For 10 crystals of four elements, the formation energy and density were computed at the PET-MAD-S 1.6+D3(BJ) level with UPET. The values are given in the table.

| crystal | structure | formation energy (eV/atom) | density (g/cm³) |
|---|---|---|---|
| Bi4TeSe3S2 | Cm | −0.455 | 7.3 |
| In2Bi2Te3S3 | Pm | −0.471 | 6.5 |
| BiSb3Te2Se4 | Pm | −0.246 | 6.5 |
| GaIn3TeSe3 | Pm | −0.593 | 5.5 |
| YSc5InN7 | Cm | −1.922 | 5.3 |
| La3AgGeS7 | P6_3 | −1.862 | 5.0 |
| ZnCd3SeS3 | Pm | −0.867 | 4.9 |
| MgZnNF | P-6m2 | −1.483 | 4.3 |
| KYI2F2 | R3m | −2.737 | 4.3 |
| HfTiBr6Cl2 | P2 | −1.767 | 4.3 |

In general, a higher density went together with a higher formation energy, although not in every case. The comparison of YSc5InN7 with MgZnNF ran counter to this: a density of 5.3 g/cm³ against 4.3 g/cm³ came with a formation energy of −1.922 eV/atom against −1.483 eV/atom, so the formation energy of YSc5InN7 was lower. Grouping the crystals showed a mean density of 6.8 g/cm³ for the 3 that contain bismuth, against 4.8 g/cm³ for all others.